Ran 14 crystals of three elements in GPAW with GLLB-SC. The table lists the resulting band gaps. Before these runs, all structures were relaxed with PBEsol. Mean atomic mass here is a formula value, not an output of the runs.

```
crystal          structure  mean atomic mass (u)  band gap (eV)
ZnPbSe2                R3m                107.63           1.39
In2CdSe4               I-4                 93.99           1.88
Cd2HgS3               P3m1                 86.93           1.31
K2SeBr6              Fm-3m                 70.73           2.87
ZrSnS4                 I-4                 56.36           2.82
KTaO3     cubic perovskite                 53.61           4.44
SrSb2O6              P-31m                 47.46           5.75
AlGa3P4              P-4m2                 45.01           2.60
ScGaN2              Pmc2_1                 35.67           4.29
YVO4              I4_1/amd                 33.97           4.91
Zr3Si3N8                Pm                 33.57           3.74
MgZnO2            I4_1/amd                 30.42           3.79
KMgF3     cubic perovskite                 24.08          13.04
Li4NCl                R-3m                 12.87           4.19
```

Trend: larger band gap, lower mean atomic mass. It holds for most rows, not all. Compare SrSb2O6 and MgZnO2. SrSb2O6 has the larger band gap, 5.75 eV against 3.79 eV. But its mean atomic mass is higher, 47.46 u against 30.42 u.

KTaO3 also goes against the trend when compared with Zr3Si3N8. Its band gap is larger (4.44 eV vs. 3.74 eV). Yet its mean atomic mass is higher (53.61 u vs. 33.57 u). 3 crystals contain potassium. Their mean band gap is 6.78 eV. The others average 3.33 eV.